Minimum direct gaps of crystals of three elements

The following table gives the minimum direct gaps of 11 crystals of three elements, as calculated with HSE06@PBE in GPAW. Structural relaxation had been carried out separately, with PBE, prior to these calculations. The mean atomic mass given in the table was not a result of the calculations but followed directly from the chemical formula.

```
crystal          structure  mean atomic mass (u)  minimum direct gap (eV)
Zr2GeO6                 C2                  39.0                      6.3
Zr3SnO8              I-42m                  43.4                      5.4
Na3ICl2              P-3m1                  44.5                      3.8
HfSiO4              I4_1/a                  45.1                      7.0
CaSnS3                 R3m                  51.0                      1.0
BaZrO3    cubic perovskite                  55.3                      5.2
CsNaCl2               R-3m                  56.7                      5.8
ZnAl2Se4               I-4                  62.2                      3.0
Rb2PtBr6             Fm-3m                  93.9                      2.3
NaBiSe2               R-3m                  97.5                      1.8
Pb2SeS                Pmm2                 131.4                      0.9
```

A tendency was apparent for the mean atomic mass to be lower in crystals whose minimum direct gap was larger. An exception to this tendency was CsNaCl2: its minimum direct gap was larger than that of Na3ICl2 (5.8 eV against 3.8 eV), yet its mean atomic mass was higher (56.7 u against 44.5 u). Among the crystals in the table, 4 contain oxygen. Their mean minimum direct gap was 6.0 eV, while that of the others was 2.7 eV.